Table of maximum atomic spin moments for crystals that contain chromium

I used SIESTA with LDA to calculate the maximum atomic spin moments of 10 crystals that contain chromium. The table collects the results. The crystal structures come from an earlier relaxation with rVV10. The mean atomic mass is listed for reference and follows from the formula alone.

| crystal | structure | max. spin moment of an atom (μB) | mean atomic mass (u) |
|---|---|---|---|
| TaCrTe2Se2 | P-6m2 | 2.228 | 107.68 |
| CrSe2 | P-3m1 | 2.675 | 69.98 |
| CrPS3 | C2/m | 2.702 | 35.83 |
| CrCl3 | R-3 | 2.743 | 39.59 |
| VCrP2Se8 | C2 | 3.040 | 66.39 |
| Cr2SiGeSe6 | R3 | 3.046 | 67.85 |
| TiCrCl2O2 | Pmm2 | 3.056 | 33.79 |
| TiCrBr2O2 | Pmm2 | 3.140 | 48.61 |
| Cr2SiGeTe6 | R3 | 3.163 | 97.03 |
| Cr2Pb2Te5 | P-3m1 | 3.269 | 128.49 |

There is no clear tendency linking the maximum atomic spin moment with the mean atomic mass among these crystals. The maximum atomic spin moment ranges from 2.228 μB for TaCrTe2Se2 to 3.269 μB for Cr2Pb2Te5. The mean atomic mass of TiCrBr2O2 is 48.61 u and that of Cr2SiGeTe6 is 97.03 u, although the maximum atomic spin moment of the two hardly differs (3.140 μB and 3.163 μB). Calculations of this kind do not show whether all of these crystals can be made, and some of them exist only on paper.